## Screening results: density and mean nearest-neighbour distance for crystals that contain hydrogen

For this screening we calculated the density and mean nearest-neighbour distance of 14 crystals that contain hydrogen using MACE-MPA-0+D3(BJ) as implemented in MACE, and the results are collected in the table.

| crystal | density (g/cm³) | mean nearest-neighbour distance (Å) |
|---|---|---|
| K2CdH2Br2 (P4/mmm) | 3.36 | 2.59 |
| Sr2OsH6 (Fm-3m) | 5.66 | 1.94 |
| NaHSO4 (P2_1/c) | 2.39 | 1.47 |
| Ca5As3H (P6_3/mcm) | 3.52 | 2.82 |
| LiHO (P4/nmm) | 1.49 | 1.30 |
| LiH2N (P-42_1m) | 1.29 | 1.30 |
| Ca2OsH6 (Fm-3m) | 5.02 | 1.90 |
| RbAlH4 (I-4m2) | 2.00 | 1.83 |
| LiH2N (Pccn) | 1.28 | 1.29 |
| AgH2N (P4_2/ncm) | 5.39 | 1.40 |
| AlHO2 (Pnma) | 3.35 | 1.37 |
| Li3AgH8N4 (I-4) | 2.31 | 1.31 |
| LiH2N (P4_2/ncm) | 1.29 | 1.30 |
| KHF2 (I4/mcm) | 2.33 | 1.56 |

Sorting the table by mean nearest-neighbour distance shows that the density mostly increases along with it, in the sense that a larger mean nearest-neighbour distance tends to go with a higher density. An exception to this trend shows up with RbAlH4 and AlHO2. Although RbAlH4 has the larger mean nearest-neighbour distance of the two (1.83 Å against 1.37 Å), its density is lower, at 2.00 g/cm³ against 3.35 g/cm³.

The density spans from 1.28 g/cm³ for LiH2N (Pccn) up to 5.66 g/cm³ for Sr2OsH6. For the 5 entries that contain lithium, the mean density comes to 1.53 g/cm³, while the remaining crystals average 3.67 g/cm³.